This table gathers calculated formation energy and minimum optical phonon frequency for 11 crystals that contain barium. The calculations were done in SevenNet with SevenNet-0.

| crystal | structure | formation energy (eV/atom) | min. optical phonon at Γ (cm⁻¹) |
|---|---|---|---|
| Ba2TiRuO6 | Fm-3m | -2.4632 | 111 |
| BaSrIn2O5 | Cc | -2.1228 | 73 |
| BaZrO2F2 | R3m | -3.3544 | 62 |
| BaLiBi | P-62m | -0.8126 | 28 |
| BaSrZr2O6 | Amm2 | -3.2474 | -32 |
| BaCaFeH6 | F-43m | -0.5110 | -78 |
| BaNaTiBiO6 | F-43m | -2.0882 | -83 |
| Ba2TiRuO6 | Pmm2 | -2.4576 | -96 |
| BaSnPbO4 | Cmc2_1 | -1.8485 | -101 |
| Ba3SO2 | I4/mmm | -2.2939 | -111 |
| BaCaMgTeO6 | F-43m | -2.2726 | -153 |

The minimum optical phonon frequency spans from -153 cm⁻¹ for BaCaMgTeO6 to 111 cm⁻¹ for Ba2TiRuO6 (Fm-3m). In this table the minimum optical phonon frequency and the formation energy are not related in any clear way.

In the table, a negative phonon frequency stands for an imaginary one. An imaginary frequency means that the structure is not stable in this form.